**Table of band gap on the k-point mesh and lattice parameter a for crystals of space group Imma that contain fluorine**

Using VASP and PBE+U, we obtained the band gap on the k-point mesh and lattice parameter a of 10 crystals of space group Imma that contain fluorine, listed in the table that follows. Gaps under 0.1 eV are given as zero.

| crystal | gap on the k-point mesh (eV) | a (Å) |
|---|---|---|
| NaNi3F7 | 3.90 | 7.010 |
| AlTl2NiF7 | 3.44 | 7.672 |
| Li2MnGaF7 | 3.30 | 7.541 |
| CsZnCrF6 | 3.16 | 7.415 |
| K2MnCrF7 | 2.75 | 7.753 |
| CsVCdF6 | 2.62 | 7.808 |
| MnInCu2F7 | 0.29 | 7.991 |
| LiNiCuF4 | 0.25 | 5.720 |
| KFeRuF6 | 0.00 | 7.311 |
| CsTiMnF6 | 0.00 | 7.642 |

In this table, the lattice parameter a shows no clear dependence on the band gap on the k-point mesh. The 3 crystals that contain nickel have a mean lattice parameter a of 6.801 Å, compared with 7.637 Å for the rest. Of all the entries, MnInCu2F7 reaches the largest lattice parameter a (7.991 Å), while LiNiCuF4 has the smallest lattice parameter a (5.720 Å).